Calculations with PET-OMat-S, carried out in UPET, provided the mean nearest-neighbour distance and density of the 12 crystals of space group Pmma that contain germanium given in the table. The mean atomic mass is not a calculated quantity. It follows directly from the chemical formula.

```
crystal      mean nearest-neighbour distance (Å)  mean atomic mass (u)  density (g/cm³)
NbVW2Si4Ge4                                 2.64                 76.20            8.635
ZrTiGe2                                     2.72                 71.09            6.600
Pd2SiGe                                     2.56                 78.39            8.524
HfTiGe2                                     2.71                 92.90            8.767
Co2SiGe                                     2.39                 54.65            7.430
GeSn                                        2.64                 95.67            5.276
Si4GeSn                                     2.43                 50.61            3.626
SiGe                                        2.41                 50.36            3.810
Pt2SiGe                                     2.48                122.72           12.936
GeC                                         1.93                 42.32            5.641
SiGeO4                                      1.65                 27.45            2.378
Ni3PdSiGe                                   2.39                 63.87            8.448
```

The mean nearest-neighbour distance is largest for ZrTiGe2 (2.72 Å) and smallest for SiGeO4 (1.65 Å). In general, a higher mean atomic mass is accompanied by a larger mean nearest-neighbour distance. Counter to this tendency, the mean nearest-neighbour distance of Pt2SiGe (2.48 Å) is smaller than that of ZrTiGe2 (2.72 Å), even though the mean atomic mass of Pt2SiGe is higher (122.72 u vs 71.09 u).